Volume per atom and density of states near the Fermi level of crystals that contain arsenic

For 13 crystals that contain arsenic, the volume per atom and density of states near the Fermi level given here were calculated with LDA, using GPAW.

| crystal | volume per atom (Å³) | DOS within 0.2 eV of the Fermi level (states/eV per atom) |
|---|---|---|
| V6AsN2 (P312) | 11.755 | 0.756 |
| MgNiAs (half-Heusler) | 15.091 | 0.503 |
| MoAs (NiAs type) | 15.525 | 0.502 |
| NbMoAs2 (Imm2) | 16.121 | 0.489 |
| CaNi2As2 (I4/mmm) | 15.531 | 0.465 |
| Ba2SbAsS6 (Fm-3m) | 23.427 | 0.464 |
| NbAs2 (I4/mmm) | 15.995 | 0.454 |
| InAs (NiAs type) | 22.223 | 0.381 |
| AlBBiAs (P3m1) | 19.712 | 0.367 |
| SiPbAs2 (P3m1) | 26.039 | 0.359 |
| Cu3AsSe4 (I-42m) | 20.413 | 0.310 |
| Al2InBiAs2 (P3m1) | 26.493 | 0.178 |
| Hg2AsCl (R3m) | 28.336 | 0.167 |

The density of states near the Fermi level and the volume per atom tend to move in opposite directions: a higher density of states near the Fermi level usually comes with a smaller volume per atom. Not every pair follows the pattern. For Ba2SbAsS6 and AlBBiAs, the densities of states near the Fermi level are 0.464 states/eV per atom and 0.367 states/eV per atom, so Ba2SbAsS6 has the higher density of states near the Fermi level, yet the volumes per atom are 23.427 Å³ and 19.712 Å³, and the volume per atom of Ba2SbAsS6 is the larger one.

Among these crystals, Hg2AsCl has the largest volume per atom, at 28.336 Å³, and V6AsN2 the smallest, at 11.755 Å³. CaNi2As2 and Ba2SbAsS6 have nearly the same density of states near the Fermi level, 0.465 states/eV per atom and 0.464 states/eV per atom, but clearly different volumes per atom, 15.531 Å³ and 23.427 Å³. These results do not establish that every crystal listed can be made. Some of them are known only from calculations.